The table lists the mean nearest-neighbour distance and density of 12 crystals of two elements, as calculated with r2SCAN+rVV10 in VASP 6.6.1. Unlike the other values, the mean atomic mass follows from the chemical formula.

```
crystal	structure	mean nearest-neighbour distance (Å)	mean atomic mass (u)	density (g/cm³)
InBi	P4/nmm	3.0926	161.90	8.8
IrRu	P-6m2	2.6532	146.64	17.6
In2Sn	antifluorite	3.0889	116.12	6.4
RhRu5	P-3m1	2.6244	101.38	12.5
Ge3Sn	P-3m1	2.4975	84.15	5.5
NiSe2	Pa-3	2.4502	72.21	7.0
HfO2	Pbcn	2.0254	70.16	9.7
VCr3	Fm-3m	2.4683	51.73	7.4
BAs	Fmm2	1.9427	42.87	3.7
As2O3	Fd-3m	1.8065	39.57	4.1
KCl	rock salt	3.1174	37.27	2.0
LiO	P6_3/mmc	1.7819	11.47	2.4
```

Where the density is higher, the mean atomic mass is, as a rule, higher too. This tendency is not followed by HfO2 and In2Sn. Although HfO2 has the higher density (9.7 g/cm³ against 6.4 g/cm³), its mean atomic mass is lower (70.16 u against 116.12 u). That In2Sn is less dense than HfO2 in spite of its heavier atoms is due to the space those atoms occupy. The volume per atom is 30.25 Å³, compared with 12.01 Å³ for HfO2, and since density is the mean atomic mass divided by the volume per atom, this is sufficient to make In2Sn the less dense crystal. The density ranges from 2.0 g/cm³ for KCl to 17.6 g/cm³ for IrRu.